**Comparing lattice parameter a and bulk modulus among crystals of space group Fd-3m**

In this example we consider 7 crystals of space group Fd-3m. For each of them the lattice parameter a and bulk modulus were calculated at the SevenNet-l3i5+D3(BJ) level using SevenNet, and the results are collected in the following table.

| crystal | a (Å) | bulk modulus (GPa) |
|---|---|---|
| P2O3 | 11.12 | 8 |
| As2O3 | 11.04 | 11 |
| Bi2O3 | 11.17 | 42 |
| Sn3N4 | 9.08 | 165 |
| ScInN2 | 9.17 | 181 |
| Hf3N4 | 9.01 | 194 |
| Si3N4 | 7.74 | 366 |

The table suggests an inverse connection between bulk modulus and lattice parameter a. Crystals with a higher bulk modulus usually show a smaller lattice parameter a. The trend does not hold for Bi2O3 and P2O3. Although the bulk modulus of Bi2O3 is higher (42 GPa compared with 8 GPa), its lattice parameter a of 11.17 Å is larger than the 11.12 Å of P2O3. Of the crystals in the table, Si3N4 has the highest bulk modulus, 366 GPa, and P2O3 has the lowest, 8 GPa. The 3 crystals that contain oxygen have a mean bulk modulus of 20 GPa, while the others have a mean of 226 GPa.